We look at 9 crystals that contain tungsten. The table gives their minimum direct gaps. The values were calculated in SIESTA 5.4.2 with vdW-DF-cx. The structures used here come from an earlier relaxation with rev-vdW-DF2. The mean atomic mass was worked out from the formula. It is not a result of the calculations.

| crystal | structure | minimum direct gap (eV) | mean atomic mass (u) |
|---|---|---|---|
| WMoTe3Se | P3m1 | 0.670 | 123.59 |
| W2Mo2Te7Se | P3m1 | 0.700 | 127.65 |
| WMoTe3S | Pmc2_1 | 0.836 | 115.77 |
| WMo3Te6Se2 | Cm | 0.970 | 116.27 |
| WMoTe4 | Cm | 1.011 | 131.70 |
| WMoTe2Se2 | P3m1 | 1.146 | 115.49 |
| W2TeSe3 | C2/m | 1.211 | 122.03 |
| W2SeS3 | P2_1/m | 1.478 | 90.47 |
| WMoS4 | P-6m2 | 1.545 | 68.01 |

The mean atomic mass and the minimum direct gap mostly move in opposite ways. A crystal with a higher mean atomic mass usually has a smaller minimum direct gap. The trend fails for WMoTe4 and WMoTe3Se. Their mean atomic mass values are 131.70 u and 123.59 u. Their minimum direct gap values are 1.011 eV and 0.670 eV. The minimum direct gap of WMoTe4 is larger, although its mean atomic mass is higher.

W2TeSe3 and WMoTe3S give a second exception. W2TeSe3 has the higher mean atomic mass, 122.03 u against 115.77 u. Yet its minimum direct gap is larger, at 1.211 eV against 0.836 eV for WMoTe3S. A similar mean atomic mass does not mean a similar minimum direct gap. WMoTe3Se and W2TeSe3 show this. Their mean atomic mass values are 123.59 u and 122.03 u. Their minimum direct gap values are 0.670 eV and 1.211 eV. WMoS4 has the largest minimum direct gap in the table, 1.545 eV. The smallest minimum direct gap belongs to WMoTe3Se, with 0.670 eV. On average, the minimum direct gap is 1.286 eV for the crystals that contain sulfur, of which there are 3. It is 0.951 eV for the rest.